Calculations with r2SCAN in VASP gave the surface energy, ionisation energy and minimum direct gap of the 10 films with (11-20) faces shown below.

| crystal | crystal structure | film | surface energy (J/m²) | ionisation energy (eV) | minimum direct gap (eV) |
|---|---|---|---|---|---|
| LiBC(11-20) | P6_3/mmc | 5.5 Å | 2.84 | 4.252 | 1.10 |
| CaCN2(11-20) | R-3m | 7.4 Å | 0.73 | 4.718 | 3.67 |
| Ge3Sn2Te4Se(11-20) | R3m | 4.3 Å | 0.20 | 4.948 | 1.09 |
| ScTlS2(11-20) | P6_3/mmc | 7.5 Å | 0.59 | 4.975 | 2.09 |
| NaBiS2(11-20) | R-3m | 16.3 Å | 0.49 | 4.985 | 1.95 |
| Cd4TeS3(11-20) | R-3m | 7.8 Å | 0.51 | 5.240 | 0.61 |
| Al5SbAs3P(11-20) | R3m | 6.1 Å | 0.83 | 5.344 | 0.38 |
| MgCd2Te2Se(11-20) | P3m1 | 8.9 Å | 0.29 | 5.792 | 2.20 |
| MgCdTe2(11-20) | R3m | 4.6 Å | 0.28 | 5.936 | 2.86 |
| NaBiO3(11-20) | R-3 | 11.2 Å | 1.03 | 7.224 | 1.31 |

Of all entries, CaCN2(11-20) has the largest minimum direct gap, at 3.67 eV. Al5SbAs3P(11-20) has the smallest, at 0.38 eV. The data give no clear trend of minimum direct gap with surface energy.